### Results for point defects in crystals that contain iron: maximum atomic spin moment and density of states near the Fermi level

The table lists the maximum atomic spin moment and density of states near the Fermi level of 10 point defects in crystals that contain iron, calculated with PBEsol in VASP 6.6.1.

<table>
<tr><th>crystal</th><th>crystal structure</th><th>defect</th><th>max. spin moment of an atom (μB)</th><th>DOS within 0.4 eV of the Fermi level (states/eV per atom)</th></tr>
<tr><td>LiFeAs</td><td>P4/nmm</td><td>Li vacancy, cell of 23 atoms</td><td>0.80</td><td>0.635</td></tr>
<tr><td>NaFe4Sb12</td><td>Im-3</td><td>Sb vacancy, cell of 33 atoms</td><td>0.97</td><td>0.759</td></tr>
<tr><td>Fe3Ge</td><td>Cu3Au type</td><td>25% As</td><td>2.07</td><td>1.015</td></tr>
<tr><td>FeCo3</td><td>P4/mmm</td><td>Co-on-Fe antisite, cell of 32 atoms</td><td>2.46</td><td>1.161</td></tr>
<tr><td>FeNi</td><td>R-3m</td><td>Pd-doped, cell of 32 atoms</td><td>2.50</td><td>1.068</td></tr>
<tr><td>Fe2Co3Ni3</td><td>P4mm</td><td>16.7% Zn</td><td>2.65</td><td>0.912</td></tr>
<tr><td>Fe3Ag</td><td>Cu3Au type</td><td>Fe vacancy, cell of 31 atoms</td><td>2.65</td><td>0.989</td></tr>
<tr><td>Fe3Pt</td><td>Cu3Au type</td><td>O interstitial, cell of 33 atoms</td><td>2.67</td><td>1.131</td></tr>
<tr><td>Cr2FeS4</td><td>spinel</td><td>S vacancy, cell of 27 atoms</td><td>2.84</td><td>0.569</td></tr>
<tr><td>Fe3Ni8Pt</td><td>Pmmm</td><td>12.5% Co</td><td>2.87</td><td>0.855</td></tr>
</table>

A comparison of the maximum atomic spin moment with the density of states near the Fermi level revealed no systematic connection for these crystals. The highest density of states near the Fermi level in the set belonged to the Co-on-Fe antisite in FeCo3, at 1.161 states/eV per atom, while the S vacancy in Cr2FeS4 had the lowest density of states near the Fermi level, at 0.569 states/eV per atom.